Band gap and density of crystals that contain sulfur

Listed are 6 crystals that contain sulfur and their band gap and density. The calculations used r2SCAN+D3(BJ) and were carried out in VASP 6.6.1.

```
crystal	band gap (eV)	density (g/cm³)
Sb3S3O2 (I4/mmm)	0.000	5.47
Nb2W2Se7S (P3m1)	0.000	7.54
CdS (NiAs type)	1.306	5.91
InPS4 (I222)	2.402	2.99
Ga2TeS2 (I4_1md)	2.458	4.35
P2S3 (P2_1/c)	2.482	2.34
```

Nb2W2Se7S has the highest density in the table, 7.54 g/cm³. The lowest density belongs to P2S3, at 2.34 g/cm³. There is a broad trend in the table. A larger band gap tends to go with a lower density, though not in every case. CdS and Sb3S3O2 go against this. Although CdS has the larger band gap of the two (1.306 eV and 0.000 eV), its density of 5.91 g/cm³ is higher than the 5.47 g/cm³ of Sb3S3O2.